Calculated density, volume per atom and effective electron mass for crystals that contain tin

For 10 crystals that contain tin, the density, volume per atom and effective electron mass given here were computed with PBE, using VASP.

```json
[
  {"crystal": "HfSnS4", "structure": "I-4", "density (g/cm³)": 3.74, "volume per atom (Å³)": 31.46, "electron mass (mₑ)": 0.6},
  {"crystal": "SnS2", "structure": "Fd-3m", "density (g/cm³)": 4.14, "volume per atom (Å³)": 24.42, "electron mass (mₑ)": 0.4},
  {"crystal": "SiGeSn2O8", "structure": "R3m", "density (g/cm³)": 2.69, "volume per atom (Å³)": 23.95, "electron mass (mₑ)": 0.4},
  {"crystal": "SnSiO4", "structure": "Fmmm", "density (g/cm³)": 2.50, "volume per atom (Å³)": 23.34, "electron mass (mₑ)": 0.5},
  {"crystal": "SnO2", "structure": "P6_422", "density (g/cm³)": 3.59, "volume per atom (Å³)": 23.26, "electron mass (mₑ)": 0.4},
  {"crystal": "BaCa2Sn3O9", "structure": "P4/mmm", "density (g/cm³)": 5.74, "volume per atom (Å³)": 13.85, "electron mass (mₑ)": 0.2},
  {"crystal": "KLuSn2O6", "structure": "Amm2", "density (g/cm³)": 6.60, "volume per atom (Å³)": 13.77, "electron mass (mₑ)": 0.2},
  {"crystal": "CdSnO3", "structure": "R32", "density (g/cm³)": 6.87, "volume per atom (Å³)": 13.49, "electron mass (mₑ)": 0.1},
  {"crystal": "SiGeSnN4", "structure": "Pm", "density (g/cm³)": 4.98, "volume per atom (Å³)": 13.11, "electron mass (mₑ)": 0.3},
  {"crystal": "Hf3SnO8", "structure": "Pmm2", "density (g/cm³)": 9.46, "volume per atom (Å³)": 11.45, "electron mass (mₑ)": 0.5}
]
```

As a rule, though with exceptions, a crystal whose density is higher has a smaller volume per atom. Compare HfSnS4 with SnSiO4. The former has the higher density, 3.74 g/cm³ against 2.50 g/cm³, but its volume per atom is larger, 31.46 Å³ against 23.34 Å³. The greater density of HfSnS4 follows from its atoms being heavier on average than those of SnSiO4, at 71 u against 35 u, which outweighs the extra room they occupy. Another departure from the trend appears with SnS2 and SnO2. Although the density of SnS2 is higher (4.14 g/cm³ compared with 3.59 g/cm³ for SnO2), its volume per atom (24.42 Å³) is larger than that of SnO2 (23.26 Å³). SnS2 is denser than SnO2 despite its larger volume per atom, and the reason is the average mass of its atoms: 61 u against 50 u. The volume per atom ranges from 11.45 Å³ for Hf3SnO8 to 31.46 Å³ for HfSnS4.